## Calculated band gaps of crystals with the cubic perovskite structure

The table gives the band gaps calculated for 15 crystals with the cubic perovskite structure. The calculations were performed with VASP 6.6.1 at the r2SCAN level. Prior to these calculations, all structures were relaxed at the PBEsol level. No calculation is involved in the mean atomic mass, which is fixed by the formula of each compound.

| crystal | band gap (eV) | mean atomic mass (u) |
|---|---|---|
| LaTiO3 | 0.000 | 47 |
| BaNbO3 | 0.000 | 56 |
| ScInO3 | 0.000 | 42 |
| AlGaO3 | 0.000 | 29 |
| KCrF3 | 0.000 | 30 |
| CaCoO3 | 0.000 | 29 |
| ScFeS3 | 0.000 | 39 |
| CsSnBr3 | 0.514 | 98 |
| CdTiO3 | 0.615 | 42 |
| PbTiO3 | 1.941 | 61 |
| CaTiO3 | 2.338 | 27 |
| MgTiO3 | 2.456 | 24 |
| PbZrO3 | 2.889 | 69 |
| CaZrO3 | 3.907 | 36 |
| CaHfO3 | 4.292 | 53 |

The series CaTiO3 2.338 eV, CaZrO3 3.907 eV, CaHfO3 4.292 eV differs by a single element taken from successive rows of one group, and the band gap rises at every step. No consistent trend linking the band gap to the mean atomic mass can be identified from the values listed. The mean band gap amounts to 2.634 eV for the 4 crystals that contain calcium and to 0.765 eV for the others.